**Crystals of space group Pmm2 and their volume per atom and formation energy**

The table below lists the volume per atom and formation energy of 12 crystals of space group Pmm2, as calculated with PBEsol in VASP. The mean atomic mass is included for reference. It is derived from the formula, not from the calculations.

| crystal | volume per atom (Å³) | formation energy (eV/atom) | mean atomic mass (u) |
|---|---|---|---|
| Zn4Te3S | 25.6 | -0.47 | 85 |
| Hg4TeSeS2 | 28.5 | -0.15 | 134 |
| MnCoPt6 | 14.3 | -0.11 | 161 |
| Na2HgGeO4 | 11.9 | -1.20 | 48 |
| CoNi6Pd | 11.0 | 0.04 | 65 |
| Cu3Au3Sn2 | 16.6 | -0.03 | 127 |
| Ga2In3Pt3 | 19.4 | -0.26 | 134 |
| Hf3Ti5Si8 | 15.5 | -0.58 | 62 |
| Al5InAs4P2 | 22.9 | -0.42 | 51 |
| Co2NiPtSi2Ge2 | 12.6 | -0.37 | 72 |
| In2Ag3Au3 | 18.2 | -0.02 | 143 |
| Ta5Nb | 18.0 | 0.23 | 166 |

- Ta5Nb shows the highest formation energy in the table (0.23 eV/atom), while the lowest belongs to Na2HgGeO4 (-1.20 eV/atom).
- On the whole, the crystals with the higher formation energy are also those with the higher mean atomic mass.
- Not every pair follows this pattern. For CoNi6Pd the formation energy is 0.04 eV/atom and for Ga2In3Pt3 it is -0.26 eV/atom, so CoNi6Pd has the higher formation energy, yet the mean atomic mass of CoNi6Pd, 65 u, is lower than the 134 u of Ga2In3Pt3.